The values of defect formation energy and gap between filled and empty levels shown here for 10 point defects in crystals that contain tellurium were obtained from calculations with PBEsol, run in VASP.

```
crystal,crystal structure,defect,defect formation energy (eV),gap between filled and empty levels (eV)
GaGeTe,–,"Ge vacancy, sheet, cell of 23 atoms",1.918,0.000
CaMg5Te6,Cm,"Mg vacancy (site 3 of 5), cell of 23 atoms",3.167,0.972
GeTe,R3m,"Te-on-Ge antisite, +1.6% biaxial strain in the (0001) plane, cell of 32 atoms",0.734,0.000
Sb4Te3Se3,C2/m,"Se-on-Te antisite (6-fold site), cell of 30 atoms",-0.325,0.076
ZnCdTe2,R3m,"Zn-on-Te antisite (next to 1 Cd and 3 Zn), −3% biaxial strain in the (0001) plane, cell of 28 atoms",3.154,0.154
BiSbTe2Se,–,"Bi vacancy, sheet, cell of 19 atoms",2.122,0.000
CdHg3Te3Se,Pmm2,"Hg-on-Cd antisite, cell of 32 atoms",0.455,0.000
Bi5SbTe8Se,–,"Se-on-Te antisite (site 3 of 8), sheet, cell of 30 atoms",-0.331,0.719
Ge3PbTe4,Cm,"Ge-on-Te antisite (site 3 of 3), cell of 24 atoms",1.569,0.000
ZnHg2Te3,C2,"Zn-on-Te antisite (4-fold site), −2% biaxial strain in the (100) plane, cell of 24 atoms",1.330,0.294
```

Knowing the gap between filled and empty levels of a crystal in this set says little about its defect formation energy. The mean gap between filled and empty levels is 0.000 eV for the 3 crystals that contain germanium and 0.316 eV for all other entries.